For 10 crystals that contain manganese, the formation energy and net spin moment per atom outside the frozen 4f shells were computed at the PBE level with VASP. The results are collected in the table.

| crystal | formation energy (eV/atom) | net moment per atom, without frozen 4f (μB) |
|---|---|---|
| Er3Mn4Si4 (Immm) | -0.520 | 0.84 |
| Ho3Mn2Te3Se4 (P6_3) | -1.353 | 0.74 |
| DyHo2Mn (Pnma) | 0.104 | 0.41 |
| DyMnGe3 (P6_3/mmc) | -0.349 | 0.36 |
| Pr2Mn3C6 (Cmmm) | 0.247 | 0.33 |
| TmMn2Al10 (Cmcm) | -0.288 | 0.14 |
| Er12Mn2Sn3 (I4/mmm) | -0.294 | 0.00 |
| Sm3Mn4Sn4 (Immm) | -0.289 | 0.00 |
| SmMnP (Cmcm) | -0.754 | 0.00 |
| Dy2MnP2 (Cmcm) | -1.106 | 0.00 |

The values in the table give no indication of a clear link between the formation energy and the net spin moment per atom outside the frozen 4f shells.